## Calculated minimum direct gaps of crystals of three elements

This table gives calculated minimum direct gaps for 16 crystals of three elements. The calculations used PBEsol and were run in VASP 6.6.1. The crystal structures were relaxed beforehand with LDA. The chemical formula fixes the mean atomic mass, so this quantity requires no calculation.

\begin{tabular}{lrr}
\hline
crystal & mean atomic mass (u) & minimum direct gap (eV) \\
\hline
SrAu2S4 (I4\_1/a) & 87.1 & 0.999 \\
Tl2TeCl6 (Fm-3m) & 83.2 & 2.460 \\
WBi2O6 (Aea2) & 77.5 & 1.693 \\
LuTaO4 (Pc) & 70.0 & 3.666 \\
In4SeS5 (C2) & 69.9 & 0.478 \\
WSb2O6 (Aea2) & 58.2 & 1.204 \\
Zn3SeS2 (Cc) & 56.5 & 1.938 \\
RbKCl2 (P4/mmm) & 48.9 & 5.187 \\
ScTaO4 (Pc) & 48.3 & 3.131 \\
NbSbO4 (Cmmm) & 46.4 & 0.251 \\
ScInO3 (R-3) & 41.6 & 3.609 \\
Sc2InN3 (C2/m) & 41.1 & 0.994 \\
Sc5InN6 (P-3m1) & 35.3 & 1.149 \\
AlGa2N3 (P3m1) & 34.7 & 2.514 \\
NbAlO4 (Cmmm) & 30.6 & 1.426 \\
Al5InN6 (P-3m1) & 27.8 & 3.515 \\
\hline
\end{tabular}

No clear relation between the mean atomic mass and the minimum direct gap is apparent in this table. Separating the 3 crystals that contain sulfur from the rest gives mean minimum direct gap values of 1.138 eV and 2.369 eV respectively.